**Calculated density of states at the Fermi level and mean nearest-neighbour distance of crystals of three elements**

Each row gives the calculated density of states at the Fermi level and mean nearest-neighbour distance for one of 13 crystals of three elements. The calculations used PBE, run in GPAW 26.7.0.

```
crystal                    DOS at the Fermi level (states/eV per atom)  mean nearest-neighbour distance (Å)
AuSbS2 (C2/m)                                                     0.22                                2.641
VMoSi2 (Cmmm)                                                     0.76                                2.489
Mn4Sb3As (P-6m2)                                                  0.63                                2.671
RuPbO3 (cubic perovskite)                                         0.46                                2.157
CaCuO2 (P4/mmm)                                                   0.18                                2.089
ZnAgH3 (cubic perovskite)                                         0.13                                1.983
WMoN2 (Pmm2)                                                      0.54                                2.175
BaZn2As2 (I4/mmm)                                                 0.04                                2.770
TiAl6Mo (P4/mmm)                                                  0.36                                2.699
TiAl6W (P4/mmm)                                                   0.37                                2.703
TaAlW (P-6m2)                                                     0.62                                2.699
TaSiGe (I4mm)                                                     0.28                                2.734
Mn4AsP3 (P-6m2)                                                   0.66                                2.368
```

At the two ends of the range in density of states at the Fermi level stand VMoSi2, with 0.76 states/eV per atom, and BaZn2As2, with 0.04 states/eV per atom. The density of states at the Fermi level and the mean nearest-neighbour distance show no evident connection here.